Calculated electron affinity and band gap of films that contain oxygen

This table holds 7 films that contain oxygen. For each one it gives the electron affinity and band gap, as calculated with revPBE+D3(BJ) in CP2K. The crystal structures were relaxed beforehand with PBE.

```
crystal           crystal structure    film  electron affinity (eV)  band gap (eV)
LaGaO3(11-20)                  R-3c   5.6 Å                    2.76           2.93
AlGaO3(11-20)                   R-3   7.4 Å                    4.68           2.25
GaInO3(100)                    C2/m  12.9 Å                    4.94           1.68
SnSiO4(110)                I4_1/amd   7.0 Å                    6.25           1.63
Ba2PbO4(001)                 I4/mmm   6.7 Å                    2.09           1.53
Sn3PbO8(010)                   Cmmm   6.9 Å                    7.10           0.53
GaInCu2O4(11-20)              P-3m1   8.0 Å                    4.32           0.18
```

In this table, the electron affinity and the band gap show no clear relation. Of all crystals here, LaGaO3(11-20) has the largest band gap. Its value is 2.93 eV. The smallest band gap belongs to GaInCu2O4(11-20), with 0.18 eV.